Films with (11-20) faces that contain phosphorus: calculated electron affinity and minimum direct gap

Calculated values of the electron affinity and minimum direct gap for 8 films with (11-20) faces that contain phosphorus are summarized below. The calculations used PW91 as implemented in GPAW. The crystal structures had been relaxed with PBE before these calculations.

| crystal | crystal structure | film | electron affinity (eV) | minimum direct gap (eV) |
|---|---|---|---|---|
| Ga2PN(11-20) | P3m1 | 3.6 Å | 3.1 | 2.3 |
| GaAlP2(11-20) | P3m1 | 9.7 Å | 3.8 | 1.9 |
| In2AsP(11-20) | R3m | 4.3 Å | 3.6 | 1.7 |
| Ga2SbP(11-20) | P3m1 | 6.2 Å | 4.7 | 0.9 |
| AlIn2AsP2(11-20) | P3m1 | 6.2 Å | 4.6 | 0.8 |
| Al4Ga6Sb5P5(11-20) | – | 9 Å, P at the surface | 4.4 | 0.6 |
| Cd2Si2As3P(11-20) | – | 8 Å, P at the surface | 4.5 | 0.5 |
| K4ZnP2(11-20) | R-3m | 14.2 Å | 2.3 | 0.5 |

The values of the electron affinity span a range between K4ZnP2(11-20), at 2.3 eV, and Ga2SbP(11-20), at 4.7 eV. Within this table, the electron affinity and the minimum direct gap show no clear relation.